### Computed effective electron mass and band gap across a set of crystals that contain oxygen

Listed here are 12 crystals that contain oxygen together with their effective electron mass and band gap, which were obtained from vdW-DF2 calculations in SIESTA. The geometries used here come from an earlier relaxation with PBEsol.

| crystal | electron mass (mₑ) | band gap (eV) |
|---|---|---|
| Si2GeO6 (C2) | 0.555 | 4.627 |
| SnPbO3 (Pca2_1) | 0.602 | 2.135 |
| TaInO4 (P2/c) | 1.027 | 3.590 |
| Li2FeO3 (Cmc2_1) | 4.293 | 0.392 |
| Lu2Ti2O7 (Fd-3m) | 1.080 | 2.654 |
| HfTiO4 (Pmn2_1) | 1.054 | 3.423 |
| Sc2GaInSi4O14 (C2) | 0.615 | 3.833 |
| SnSiO4 (I4_1md) | 0.300 | 2.369 |
| SrSn2PbO6 (I-42m) | 0.421 | 1.454 |
| ScAlIn2O6 (R3) | 0.354 | 3.018 |
| Si2CO6 (C222) | 0.742 | 5.949 |
| SiSn3O8 (R-3) | 0.169 | 1.198 |

Here the band gap and the effective electron mass appear to be largely unrelated. The smallest band gap is found for Li2FeO3 (0.392 eV), the largest band gap for Si2CO6 (5.949 eV).